Table of formation energy and volume per atom for crystals that contain nitrogen

Here are calculated formation energy and volume per atom for 13 crystals that contain nitrogen. The calculations were done with PBE in VASP. The mean atomic mass is not a calculated result. It follows from the formula.

| crystal | structure | formation energy (eV/atom) | volume per atom (Å³) | mean atomic mass (u) |
|---|---|---|---|---|
| ScAl2Ga2N5 | P1 | −0.806 | 9.65 | 30.8 |
| Sc4GaN5 | I4/mmm | −1.499 | 11.26 | 32.0 |
| Zr3HfAl4N8 | P-3m1 | −1.151 | 10.57 | 42.0 |
| VMoN2 | Imm2 | −0.796 | 9.42 | 43.7 |
| ScAlIn2N4 | P2/m | −0.503 | 11.56 | 44.7 |
| CrMo7N8 | P3m1 | −0.428 | 9.93 | 52.2 |
| Zr3HfTi2N6 | Amm2 | −1.713 | 11.36 | 52.7 |
| ZrNbN2 | I4_1/amd | −1.373 | 11.44 | 53.0 |
| GaIn3N4 | Pm | −0.011 | 14.94 | 58.8 |
| GaIn5N6 | Cm | 0.027 | 15.33 | 60.7 |
| Ta3Nb3CN5 | Pm | −1.051 | 11.65 | 75.3 |
| Hf3TiCN3 | I4mm | −1.587 | 11.46 | 79.7 |
| ZrHf3CN3 | Amm2 | −1.613 | 12.01 | 85.1 |

Crystals with a larger volume per atom mostly have a higher mean atomic mass as well, though not in every case. GaIn3N4 does not fit the trend. Compared with Hf3TiCN3, its volume per atom is larger (14.94 Å³ against 11.46 Å³), while its mean atomic mass is lower (58.8 u against 79.7 u). Averaged over the 3 crystals that contain indium, the volume per atom is 13.94 Å³, against 10.88 Å³ for the rest. Volume per atom ranges from 9.42 Å³ for VMoN2 up to 15.33 Å³ for GaIn5N6. The volume per atom hardly separates Zr3HfTi2N6 (11.36 Å³) from Hf3TiCN3 (11.46 Å³). The mean atomic mass does: 52.7 u against 79.7 u.